# Computed surface energy and mean nearest-neighbour distance for a set of films that contain copper

Listed here are 16 films that contain copper together with their surface energy and mean nearest-neighbour distance, as calculated in UPET 0.3.1 at the PET-MAD-S 1.6 level.

| crystal | crystal structure | film | surface energy (J/m²) | mean nearest-neighbour distance (Å) |
|---|---|---|---|---|
| NiCu(101) | P4/mmm | 10.0 Å | 1.98 | 2.441 |
| SrCuO2(001) | Cmcm | 7.8 Å | 0.99 | 2.017 |
| CuPt(100) | C2/m | 6.6 Å | 1.99 | 2.545 |
| AlCu3(110) | Fm-3m | 6.2 Å | 1.63 | 2.474 |
| Al4CuPt(101) | P4/mmm | 13.4 Å | 1.22 | 2.486 |
| Li4CuAuSb2(11-20) | R3m | 9.0 Å | 0.52 | 2.647 |
| CuPd(110) | CsCl type | 10.5 Å | 1.65 | 2.565 |
| CuAu2(001) | C2/c | 11.4 Å | 1.00 | 2.710 |
| CdCuGe(010) | Ima2 | 9.5 Å | 0.93 | 2.529 |
| Cu3Si(100) | I4/mmm | 3.6 Å | 1.47 | 2.412 |
| CuAsS(001) | Pnma | 5.4 Å | 1.03 | 2.156 |
| CuAg2Sn(010) | P2_1/m | 9.1 Å | 0.81 | 2.701 |
| CuAgCl2(11-20) | P3m1 | 3.9 Å | 0.12 | 2.271 |
| Cu3Sn(0001) | P6_3/mmc | 6.3 Å | 1.07 | 2.606 |
| Cu3Pt(010) | C2/m | 5.4 Å | 1.97 | 2.484 |
| InCuSe2(110) | I-42d | 6.1 Å | 0.41 | 2.412 |

The highest surface energy here belongs to CuPt(100) (1.99 J/m²), and the lowest to CuAgCl2(11-20) (0.12 J/m²). The mean nearest-neighbour distance shows no obvious dependence on the surface energy across the table. Crystals that contain platinum, of which there are 3, have a mean surface energy of 1.73 J/m². The rest average 1.05 J/m².